**Data brief on films that contain sulfur: surface energy, minimum direct gap, electron affinity and mean nearest-neighbour distance**

The table lists 12 films that contain sulfur with their surface energy, minimum direct gap, electron affinity and mean nearest-neighbour distance. I calculated all values with PBEsol in the unnamed code.

```
crystal             crystal structure    film  surface energy (J/m²)  minimum direct gap (eV)  electron affinity (eV)  mean nearest-neighbour distance (Å)
NaBiS2(11-20)                    R-3m   4.0 Å                  0.326                     2.54                   2.587                               2.5687
CuBiS2(100)                      Pnma  15.4 Å                  0.416                     0.58                   4.217                               2.3579
Li3PS4(100)                     I-42m   5.5 Å                  0.480                     2.68                   3.025                               2.1399
Pb2SeS(110)                      P4mm  12.3 Å                  0.237                     0.98                   3.449                               2.7834
ZnCd2Hg3Te3S3(010)                 Cm  19.5 Å                  0.217                     0.17                   5.007                               2.5092
Sn2S3(010)                       Pnma   3.8 Å                  0.228                     2.17                   3.778                               2.4392
Pb3Se2S(010)                     Immm   9.1 Å                  0.285                     0.73                   3.724                               2.9252
ZnCdSeS(11-20)                    R3m   6.0 Å                  0.356                     1.83                   3.957                               2.3723
Zn2BeSe2S(11-20)                 P3m1   5.7 Å                  0.392                     2.21                   3.938                               2.2338
Cd4As2S(11-20)                   P3m1   8.9 Å                  0.220                     0.89                   4.273                               2.4980
PbSbS2Br(100)                    C2/m   6.8 Å                  0.350                     0.58                   4.756                               2.6265
Al2In2S5O(100)                     C2  18.1 Å                  0.541                     0.89                   4.808                               2.2231
```

The largest electron affinity in the table belongs to ZnCd2Hg3Te3S3(010), at 5.007 eV, and the smallest to NaBiS2(11-20), at 2.587 eV. On the whole, a larger electron affinity mostly comes with a smaller minimum direct gap here. Compare ZnCdSeS(11-20) with Pb3Se2S(010): ZnCdSeS(11-20) has the larger electron affinity (3.957 eV versus 3.724 eV), but a minimum direct gap (1.83 eV) that is larger than that of Pb3Se2S(010) (0.73 eV). The tendency also fails for Zn2BeSe2S(11-20) and Pb2SeS(110). I get 3.938 eV and 3.449 eV for the electron affinity, so Zn2BeSe2S(11-20) has the larger electron affinity, but I get 2.21 eV and 0.98 eV for the minimum direct gap, so its minimum direct gap is larger. Sn2S3(010) and Pb3Se2S(010) have nearly the same electron affinity (3.778 eV and 3.724 eV), but clearly different minimum direct gaps: 2.17 eV and 0.73 eV.